Here we collect 12 crystals that contain palladium. For each, the degree of spin polarisation near the Fermi level and Fermi velocity were calculated with PBE, using VASP 6.6.1.

| crystal | degree of spin polarisation (%) | mean Fermi velocity (×10⁵ m/s) |
|---|---|---|
| MnFePdPt (P4mm) | 74.87 | 2.44 |
| Fe2Pd (Fmmm) | 62.58 | 3.32 |
| CoPd (P-3m1) | 59.56 | 3.70 |
| FeCoPd2 (Pmm2) | 68.49 | 2.99 |
| CoNi2Pd (P-6m2) | 71.68 | 2.66 |
| MnPd (NiAs type) | 47.96 | 4.84 |
| FePd3 (I4/mmm) | 47.17 | 2.96 |
| Fe2PdPt (I4/mmm) | 49.65 | 4.18 |
| NiAu2Pd (P4/mmm) | 58.59 | 2.87 |
| FePd (NiAs type) | 66.20 | 3.54 |
| Fe2CoPd (P-6m2) | 74.06 | 2.27 |
| NdPdBi (half-Heusler) | 88.33 | 0.86 |

Crystals with a higher degree of spin polarisation near the Fermi level mostly have a lower Fermi velocity, although this is a tendency rather than a strict rule. Compare CoPd with FePd3. Although the degree of spin polarisation near the Fermi level of CoPd (59.56 %) is higher than that of FePd3 (47.17 %), the Fermi velocity of CoPd (3.70 ×10⁵ m/s) is higher than that of FePd3 (2.96 ×10⁵ m/s).